A table of crystals of two elements with their static permittivity, band gap and electronic permittivity

This table holds calculated static permittivity, band gap and electronic permittivity for 7 crystals of two elements. The method was PBE+D3(BJ), run in VASP.

```
crystal,structure,static relative permittivity,band gap (eV),electronic relative permittivity
MoO3,Ama2,10,2.181,4.25
AuCl,I4_1/amd,6,1.527,5.55
MgCl2,fluorite,24,3.406,3.33
NaH,rock salt,9,3.883,3.12
CaCl2,R-3m,6,5.172,2.83
AlAs,zinc blende,11,1.442,9.32
SeO3,C2/m,9,2.110,4.12
```

CaCl2 has the largest band gap in the table, at 5.172 eV. AlAs has the smallest band gap, at 1.442 eV. On the whole, a crystal with a larger band gap has a lower electronic permittivity. This is a tendency, not a law. MoO3 and SeO3 break the pattern. With 2.181 eV against 2.110 eV, MoO3 has the larger band gap. Its electronic permittivity of 4.25 is higher than the 4.12 of SeO3.

PBE+D3(BJ) usually gives band gaps that are smaller than those measured.